I ran MACE-MPA-0 calculations in MACE for 9 zinc vacancies in crystals that contain oxygen. The table gives their maximum shift of a host atom and outward shift of the neighbours.

| crystal | crystal structure | defect | max. shift of a host atom (Å) | mean outward shift of neighbours (Å) |
|---|---|---|---|---|
| MgZnO2 | R-3m | Zn vacancy, cell of 27 atoms | 0.14 | 0.131 |
| Mg2ZnO3 | Immm | Zn vacancy, +1.5% biaxial strain in the (001) plane, cell of 29 atoms | 0.15 | 0.114 |
| Zn2GeSnO6 | R3 | Zn vacancy (site 2 of 2), cell of 39 atoms | 0.15 | 0.085 |
| MgZn4O5 | Cm | Zn vacancy (site 1 of 4), cell of 29 atoms | 0.20 | 0.191 |
| Mg2Zn3O5 | I-4m2 | Zn vacancy (site 1 of 2), cell of 49 atoms | 0.27 | 0.238 |
| Zn2CdO3 | P3m1 | Zn vacancy (site 3 of 4), cell of 35 atoms | 0.28 | 0.268 |
| Mg3Zn4O7 | R3m | Zn vacancy (site 1 of 4), cell of 41 atoms | 0.35 | 0.216 |
| Zn5CdO6 | P3m1 | Zn vacancy (site 3 of 5), cell of 47 atoms | 0.42 | 0.184 |
| MgZn5O6 | P3m1 | Zn vacancy (site 2 of 5), cell of 35 atoms | 0.56 | 0.268 |

Crystals with a larger outward shift of the neighbours mostly have a larger maximum shift of a host atom as well. It is a tendency, not a strict rule. Compare the Zn vacancy in Mg2Zn3O5 with the Zn vacancy in Zn5CdO6. The Zn vacancy in Mg2Zn3O5 has the larger outward shift of the neighbours of the two, 0.238 Å against 0.184 Å. Its maximum shift of a host atom is still smaller, 0.27 Å against 0.42 Å.